The following table holds calculated density of states near the Fermi level and work function for 6 sheets that contain sulfur. We run all calculations with PBE in Quantum ESPRESSO. We take the structures from an earlier relaxation with PBE+D3(BJ).

| crystal | form | DOS within 0.2 eV of the Fermi level (states/eV per atom) | work function (eV) |
|---|---|---|---|
| ZrMo2S6 | 2 layers | 0.6 | 6.00 |
| TaMoS4 | single layer | 0.4 | 5.92 |
| NbWS4 | 2 layers | 0.5 | 5.91 |
| VS2 | 4 layers | 0.7 | 5.51 |
| TaS2 | parallel, S over S | 0.5 | 5.08 |
| ReWS4 | 2 layers | 0.5 | 4.28 |

VS2 shows the highest density of states near the Fermi level in the table, at 0.7 states/eV per atom, while TaMoS4 has the lowest, at 0.4 states/eV per atom. In this table, density of states near the Fermi level and work function show no clear relation.